## Crystals that contain selenium: mean nearest-neighbour distance and density

The table below lists the mean nearest-neighbour distance and density of 17 crystals that contain selenium, all of which were calculated with PET-MAD-S 1.6+D3(BJ) in UPET.

```
crystal      structure  mean nearest-neighbour distance (Å)  density (g/cm³)
Ga8Se5S3          P3m1                               2.4095             4.69
Mg6Te5Se         P-3m1                               2.9038             4.83
Cs2HgSe2          Pbam                               2.9249             5.15
As4Se3SI4           Pm                               2.5750             5.19
As2Se3            C2/m                               2.4584             5.29
Sn4Se5S3          P3m1                               2.6391             5.38
In2Se3            P6_1                               2.5801             5.40
Cd4Se3S             Pm                               2.5872             5.43
In2SeS          P2_1/m                               2.6017             5.64
Cd3Te2Se         I-4m2                               2.7419             5.73
SbAsTeSe2          R3m                               2.7759             6.04
GaSb3Te2Se4         Cm                               2.7803             6.12
Mo4Se7S             Pm                               2.4943             6.58
MoSe2         P6_3/mmc                               2.5246             6.78
Zn2Hg2TeSe3         Pm                               2.5435             6.91
Bi4Te3SeS2          Cm                               2.9578             7.40
WMoSe4            Pmma                               2.5217             7.91
```

For these crystals, the mean nearest-neighbour distance and the density vary without any clear connection to each other. The two ends of the range of density are WMoSe4, with the highest density of 7.91 g/cm³, and Ga8Se5S3, with the lowest density of 4.69 g/cm³. Among the 3 crystals that contain molybdenum, the density averages 7.09 g/cm³, whereas the other crystals average 5.66 g/cm³. However, such calculations say nothing about whether all of these crystals can be made, and some exist only as theoretical structures.